**Calculated substitution energy and distance to the site's neighbours of point defects in crystals that contain tantalum**

This section reports the substitution energy and distance to the site's neighbours of 11 point defects in crystals that contain tantalum. The values were computed at the PET-OMAD-S level using UPET 0.3.1.

```
crystal,crystal structure,defect,substitution energy (eV),mean distance to neighbours (Å)
TiTaAl6,P4/mmm,"Sc-doped, +1% biaxial strain in the (001) plane, cell of 32 atoms",0.116,2.8752
Ta2Si,I4/mcm,"Ti-doped, cell of 24 atoms",-0.296,2.9938
ScTaO4,Pnc2,"Hf-doped, cell of 24 atoms",0.408,2.0785
TaNbO5,P2/m,"Zr-doped, cell of 28 atoms",-0.142,2.0724
YTaC2,R-3m,"Zr-doped, cell of 28 atoms",0.203,2.3142
TiTaCo6,P4/mmm,"Hf-doped, cell of 32 atoms",0.254,2.5641
Ta2Ag2Te3S3,Amm2,"Pb-doped, cell of 30 atoms",0.101,2.7786
NaLiTa2O6,R3,"Mg-doped, cell of 40 atoms",-0.748,2.1569
Ta2C,CdI2 type,"P-doped, cell of 27 atoms",1.493,2.3401
TiTaCN,P4/mmm,"Hf-doped, cell of 32 atoms",0.174,2.2160
Zr2HfTaS8,–,"Sc-doped, sheet, cell of 24 atoms",-0.393,2.5549
```

No clear trend connects the substitution energy with the distance to the site's neighbours here. The substitution energy ranges from -0.748 eV for Mg-doped NaLiTa2O6 to 1.493 eV for P-doped Ta2C. A mean substitution energy of 0.623 eV is found for the 3 crystals that contain carbon. The rest of the table gives a mean of -0.087 eV.

All defects are taken as neutral. The energies are given for atoms exchanged with the pure elements.